## Calculated change in volume per atom and distance to the site's neighbours for point defects in crystals that contain thorium

Here you will find 9 point defects in crystals that contain thorium together with their change in volume per atom and distance to the site's neighbours. Every value comes from a PBEsol calculation run in the unnamed code.

```
crystal  crystal structure                                           defect  change in volume (%)  mean distance to neighbours (Å)
ThCu2               P6/mmm                                         4.17% Co                  −0.2                             2.53
ThIrSi3               I4mm   3.7% Ga, −2% biaxial strain in the (001) plane                   0.3                             2.56
ThS2                  Pnma                       Sb-doped, cell of 24 atoms                   2.9                             3.28
ThAl2          cubic Laves                       Ni-doped, cell of 24 atoms                  −1.9                             2.70
ThGe2                 Cmmm                                           25% Ba                   5.6                             3.29
Th2SeN2             I4/mmm                       As-doped, cell of 25 atoms                  −0.3                             3.71
ThIr2          cubic Laves                       Lu-doped, cell of 24 atoms                  −0.7                             3.15
ThGa2             I4_1/amd  25% In, +1.6% biaxial strain in the (001) plane                   4.2                             2.55
ThInNi               P-62m                       Al-doped, cell of 27 atoms                  −1.0                             3.00
```

We see no clear connection between change in volume per atom and distance to the site's neighbours across these crystals.